The density and mean nearest-neighbour distance given here for 11 crystals that contain ruthenium are calculated values, obtained with PBE in VASP. The mean atomic mass listed in the table is obtained from the formula alone.

| crystal | structure | density (g/cm³) | mean atomic mass (u) | mean nearest-neighbour distance (Å) |
|---|---|---|---|---|
| RuGe | P6_3/mmc | 7.638 | 86.85 | 2.432 |
| Al2CuRu3 | P-3m1 | 8.704 | 70.12 | 2.573 |
| InRuSn4 | I4/mcm | 7.974 | 115.12 | 2.923 |
| Co3NiRu4 | P4/mmm | 10.636 | 79.97 | 2.535 |
| NiRuSi4 | C2/m | 5.369 | 45.35 | 2.347 |
| RuW3 | Pm-3n | 17.468 | 163.15 | 2.567 |
| NiPd2RuSi8 | Cm | 5.437 | 49.77 | 2.407 |
| CoPd2RuSi8 | P4mm | 5.490 | 49.79 | 2.411 |
| Ru5Si3 | P6_3/mcm | 9.107 | 73.70 | 2.417 |
| Ba2TiRuO6 | Fm-3m | 6.565 | 51.96 | 2.178 |
| Ni3RuSi8 | Cmmm | 5.016 | 41.82 | 2.367 |

- The mean nearest-neighbour distance ranges from 2.178 Å for Ba2TiRuO6 to 2.923 Å for InRuSn4.
- A larger mean nearest-neighbour distance is in general accompanied by a higher mean atomic mass.
- The tendency is not followed by Al2CuRu3 and RuGe. Although the mean nearest-neighbour distance of Al2CuRu3 is larger (2.573 Å against 2.432 Å), its mean atomic mass is lower than that of RuGe (70.12 u against 86.85 u).
- Al2CuRu3 and RuW3 are nearly alike in mean nearest-neighbour distance (2.573 Å and 2.567 Å) yet differ clearly in mean atomic mass (70.12 u and 163.15 u).